I ran PBE calculations in Quantum ESPRESSO 7.5 for 8 crystals that contain aluminium, and the table gives the densities of states near the Fermi level that came out of them. For the structures themselves I relied on a prior relaxation with LDA. I did not calculate the mean atomic mass. It comes directly from the chemical formula.

```
crystal    structure  DOS within 0.2 eV of the Fermi level (states/eV per atom)  mean atomic mass (u)
NbAlRu2       P4/mmm                                                      0.303                 80.51
Al2Cu3Ag3         Pm                                                      0.267                 71.03
ZnAl4Pt         I422                                                      0.349                 61.40
Ti2TaAl3      P4/mmm                                                      0.685                 59.60
NaZn2Al2      I4/mmm                                                      0.368                 41.54
Al6Co2Ni       P-3m1                                                      0.592                 37.61
Al5Co2          C2/m                                                      0.407                 36.11
Al6NiCu        P-6m2                                                      0.501                 35.52
```

The highest density of states near the Fermi level in the table belongs to Ti2TaAl3, at 0.685 states/eV per atom, and the lowest to Al2Cu3Ag3, at 0.267 states/eV per atom. A higher mean atomic mass usually goes with a lower density of states near the Fermi level here. Compare Ti2TaAl3 with Al5Co2. Although Ti2TaAl3 has the higher mean atomic mass, 59.60 u against 36.11 u, its density of states near the Fermi level of 0.685 states/eV per atom is higher than that of Al5Co2, 0.407 states/eV per atom.